## Calculated net spin moment per atom and work function of films with (001) faces

The table below gathers 10 films with (001) faces and gives their net spin moment per atom and work function, all calculated with PBE in VASP. The structures themselves were not optimized in this step but had already been relaxed with PBEsol.

```
crystal	crystal structure	film	net moment per atom (μB)	work function (eV)
Co(001)	–	14 Å, Co at the surface	1.64	4.63
CoRh2Ru(001)	–	8 Å, Ru at the surface	0.42	5.07
MnAlGe(001)	P4/nmm	17.5 Å	0.68	4.59
Fe7Mo2(001)	–	13 Å, Mo at the surface	1.65	4.66
CoNiRh2(001)	–	8 Å, Ni at the surface	0.96	4.82
Co3Rh(001)	–	14 Å, Rh at the surface	1.32	5.04
Ni(001)	fcc	15.6 Å	0.65	4.94
MnSi(001)	P2_13	9.0 Å	0.77	4.25
FeB(001)	Pnma	7.9 Å	0.83	4.72
FeCo(001)	Imma	15.9 Å	2.19	4.88
```

The largest work function in the table belongs to CoRh2Ru(001), at 5.07 eV, while MnSi(001) sits at the other end with 4.25 eV. Knowing the net spin moment per atom of a crystal here says little about its work function, as the two do not follow each other in any clear way. Among the 3 entries that contain rhodium, the mean work function is 4.98 eV, while for the others it is 4.67 eV.